A table of formation energy and lattice parameter c for crystals of space group P6_3/mcm that contain bismuth

All the values in the table below come from calculations, not measurements: PBE in VASP 6.6.1 was used to work out the formation energy and lattice parameter c of 8 crystals of space group P6_3/mcm that contain bismuth.

| crystal | formation energy (eV/atom) | c (Å) |
|---|---|---|
| Hf2Mn3CuBi3 | 0.23 | 5.89 |
| La5Bi3 | -0.84 | 6.75 |
| Zr5Bi3As | -0.57 | 6.09 |
| La3MnBi5 | -0.64 | 6.61 |
| Tb5CoBi3 | -0.62 | 6.50 |
| Zr5Bi3P | -0.64 | 6.21 |
| Tb3MnBi5 | -0.46 | 6.49 |
| Zr5Bi3Sb | -0.43 | 6.06 |

There is a tendency here: the higher the formation energy, the smaller the lattice parameter c. It does not hold for every pair. Not every pair follows this. The lattice parameter c of Tb5CoBi3 (6.50 Å) is larger than that of Zr5Bi3P (6.21 Å), even though Tb5CoBi3 has a higher formation energy, -0.62 eV/atom against -0.64 eV/atom. Of the crystals in the table, Hf2Mn3CuBi3 has the highest formation energy, at 0.23 eV/atom, and La5Bi3 has the lowest, at -0.84 eV/atom.